**The volume per atom and density of crystals of space group I4/mmm**

This table covers 8 crystals of space group I4/mmm. For each, the volume per atom and density were computed with PBEsol. The unnamed code was used.

| crystal | volume per atom (Å³) | density (g/cm³) |
|---|---|---|
| Sr | 50.9 | 2.9 |
| MgF | 13.8 | 2.6 |
| WGe2 | 14.9 | 12.2 |
| Cu2Au | 13.3 | 13.5 |
| Ba | 58.1 | 3.9 |
| As | 18.9 | 6.6 |
| WSi2 | 13.4 | 9.9 |
| WC2 | 9.0 | 12.8 |

Crystals with a larger volume per atom mostly have a lower density. This is a tendency, not a strict rule. Ba is an exception. Its volume per atom is larger than that of MgF (58.1 Å³ against 13.8 Å³). Yet its density, 3.9 g/cm³, is higher than that of MgF, 2.6 g/cm³. For Ba, more volume is taken up per atom than for MgF. Its atoms are heavier on average, with 137.33 u against 21.65 u. Because density is mean atomic mass divided by volume per atom, this higher mass makes Ba the denser of the two. At the top of the range in density stands Cu2Au, with 13.5 g/cm³. At the bottom stands MgF, with 2.6 g/cm³. Consider WC2 12.8 g/cm³, WSi2 9.9 g/cm³, WGe2 12.2 g/cm³. One element is replaced by the next one down its group. The density does not change in one direction.